# Results for crystals of space group P3m1: maximum zone-centre phonon frequency without LO shift and elastic constant C12

Calculations with PET-OMAD-S in UPET gave the maximum zone-centre phonon frequency without LO shift and elastic constant C12 of 14 crystals of space group P3m1. These values are collected in the table.

| crystal | max. phonon at Γ, no LO shift (cm⁻¹) | C12 (GPa) |
|---|---|---|
| HfTiMoN3 | 585.67 | 186.4 |
| MgGeN2 | 816.32 | 109.6 |
| VWCO | 778.03 | 205.2 |
| ZrTi2W3N6 | 914.40 | 164.8 |
| Cd6Te3Se2S | 265.65 | 37.4 |
| Al2GaIn3Sb6 | 314.57 | 29.3 |
| AlBiAsP | 364.38 | 28.6 |
| Al2Ga4P3N3 | 684.36 | 72.4 |
| MgCd3Te2S2 | 341.82 | 39.7 |
| In3SbPN | 507.04 | 51.7 |
| Mg3Sn3SeS5 | 323.09 | 37.3 |
| Zn2CdTeSe2 | 222.72 | 37.8 |
| Si5Ge4Sn3C4 | 729.71 | 60.5 |
| YScInN3 | 599.03 | 109.4 |

Where the elastic constant C12 is higher, the maximum zone-centre phonon frequency without LO shift is mostly higher too. Check Zn2CdTeSe2 and AlBiAsP for yourself. Zn2CdTeSe2 has the higher elastic constant C12 (37.8 GPa, against 28.6 GPa for AlBiAsP), yet its maximum zone-centre phonon frequency without LO shift (222.72 cm⁻¹) is lower than that of AlBiAsP (364.38 cm⁻¹).